In this example we consider 11 elemental crystals. For each of them the Poisson's ratio, Debye temperature, longitudinal speed of sound and mean nearest-neighbour distance were calculated at the rev-vdW-DF2 level using CP2K 2026.2, and the results are collected in the following table.

| crystal | structure | Poisson's ratio | elastic Debye temperature (K) | longitudinal speed of sound (km/s) | mean nearest-neighbour distance (Å) |
|---|---|---|---|---|---|
| Ta | bcc | 0.351 | 253.10 | 4.1 | 2.86 |
| Sr | C2/m | 0.255 | 139.61 | 2.8 | 4.26 |
| Si | diamond | 0.206 | 641.89 | 8.7 | 2.36 |
| Ge | diamond | 0.207 | 326.91 | 4.7 | 2.50 |
| Mn | fcc | 0.308 | 581.00 | 7.3 | 2.47 |
| Nb | bcc | 0.431 | 223.89 | 5.0 | 2.86 |
| Pt | fcc | 0.390 | 232.82 | 4.1 | 2.80 |
| Sr | hcp | 0.264 | 137.73 | 2.8 | 4.26 |
| Sn | diamond | 0.256 | 189.87 | 3.4 | 2.89 |
| C | diamond | 0.069 | 2213.60 | 17.9 | 1.55 |
| Ti | P6/mmm | 0.285 | 458.98 | 6.5 | 2.69 |

The table suggests a connection between Debye temperature and longitudinal speed of sound. Crystals with a higher Debye temperature usually show a higher longitudinal speed of sound as well. The trend does not hold for Ta and Nb. Although the Debye temperature of Ta is higher (253.10 K compared with 223.89 K), its longitudinal speed of sound of 4.1 km/s is lower than the 5.0 km/s of Nb.